### A table of mean nearest-neighbour distance and density of states near the Fermi level for crystals that contain vanadium

The rows hold 12 crystals that contain vanadium. Their mean nearest-neighbour distance and density of states near the Fermi level are calculated values, obtained with PBEsol in Quantum ESPRESSO. The mean atomic mass is listed for reference. It was not computed. It is fixed by the formula. These results say nothing about whether each crystal can be made. A few of them are known only on paper.

```json
[
  {"crystal": "Ti2VCN2 (Imm2)", "mean nearest-neighbour distance (Å)": 2.07, "mean atomic mass (u)": 31.12, "DOS within 0.2 eV of the Fermi level (states/eV per atom)": 0.45},
  {"crystal": "VC (WC type)", "mean nearest-neighbour distance (Å)": 2.09, "mean atomic mass (u)": 31.48, "DOS within 0.2 eV of the Fermi level (states/eV per atom)": 0.86},
  {"crystal": "ScV2N2Cl (P-6m2)", "mean nearest-neighbour distance (Å)": 2.06, "mean atomic mass (u)": 35.05, "DOS within 0.2 eV of the Fermi level (states/eV per atom)": 0.65},
  {"crystal": "SrCaZrVO6 (F-43m)", "mean nearest-neighbour distance (Å)": 2.09, "mean atomic mass (u)": 36.59, "DOS within 0.2 eV of the Fermi level (states/eV per atom)": 0.32},
  {"crystal": "ZrV2N3 (P-3m1)", "mean nearest-neighbour distance (Å)": 2.09, "mean atomic mass (u)": 39.19, "DOS within 0.2 eV of the Fermi level (states/eV per atom)": 0.68},
  {"crystal": "ScTi6V (P-6m2)", "mean nearest-neighbour distance (Å)": 2.83, "mean atomic mass (u)": 47.89, "DOS within 0.2 eV of the Fermi level (states/eV per atom)": 1.12},
  {"crystal": "Nb4VN5 (P-6m2)", "mean nearest-neighbour distance (Å)": 2.18, "mean atomic mass (u)": 49.26, "DOS within 0.2 eV of the Fermi level (states/eV per atom)": 0.14},
  {"crystal": "ZrVN (P4/nmm)", "mean nearest-neighbour distance (Å)": 2.09, "mean atomic mass (u)": 52.06, "DOS within 0.2 eV of the Fermi level (states/eV per atom)": 0.44},
  {"crystal": "Hf2V3N5 (R-3m)", "mean nearest-neighbour distance (Å)": 2.11, "mean atomic mass (u)": 57.98, "DOS within 0.2 eV of the Fermi level (states/eV per atom)": 0.66},
  {"crystal": "VMo2N (P6_3/mmc)", "mean nearest-neighbour distance (Å)": 2.25, "mean atomic mass (u)": 64.21, "DOS within 0.2 eV of the Fermi level (states/eV per atom)": 0.78},
  {"crystal": "Sc2V2CuPt (P4/mmm)", "mean nearest-neighbour distance (Å)": 2.71, "mean atomic mass (u)": 75.07, "DOS within 0.2 eV of the Fermi level (states/eV per atom)": 0.93},
  {"crystal": "V3Pt2Re3 (P-6m2)", "mean nearest-neighbour distance (Å)": 2.64, "mean atomic mass (u)": 137.70, "DOS within 0.2 eV of the Fermi level (states/eV per atom)": 1.18}
]
```

Now compare mean atomic mass and mean nearest-neighbour distance. Crystals with a higher mean atomic mass mostly have a larger mean nearest-neighbour distance as well. This is a tendency, not a strict rule. Here is a case that breaks the rule. Hf2V3N5 has a mean atomic mass of 57.98 u, ScTi6V one of 47.89 u. So the mean atomic mass is higher for Hf2V3N5. Its mean nearest-neighbour distance is 2.11 Å, though, and that is smaller than 2.83 Å for ScTi6V. Which crystal has the largest mean nearest-neighbour distance? It is ScTi6V, at 2.83 Å. The smallest belongs to ScV2N2Cl, at 2.06 Å.